# Bulk modulus and volume per atom of crystals that contain arsenic

All values in the table are calculated. They cover the bulk modulus and volume per atom of 10 crystals that contain arsenic and come from PET-OMat-S runs in UPET 0.3.1.

```
crystal             bulk modulus (GPa)  volume per atom (Å³)
Zn2Ni2SbAs (P4mm)                108.1                 15.25
MnAs4 (P-1)                       90.3                 18.41
NiOs3Sb3As5 (Pm)                 130.1                 18.95
LaZn2GaAs (P4/nmm)                67.2                 20.56
Al3As2P (I-4m2)                   71.9                 22.61
Al4CoAs4Se (R3m)                  60.8                 23.06
AlAs (zinc blende)                66.9                 23.56
Al5GaIn2As8 (Imm2)                60.8                 24.99
Al6Sb3As2P (Pm)                   58.5                 26.23
Ca2Hg2SbAs (P4mm)                 28.5                 31.51
```

The bulk modulus ranges from 28.5 GPa for Ca2Hg2SbAs to 130.1 GPa for NiOs3Sb3As5. In most cases a crystal with a larger volume per atom has a lower bulk modulus. Not every pair fits. NiOs3Sb3As5 has a volume per atom of 18.95 Å³ and Zn2Ni2SbAs one of 15.25 Å³, yet the bulk modulus of NiOs3Sb3As5 (130.1 GPa) is higher than that of Zn2Ni2SbAs (108.1 GPa).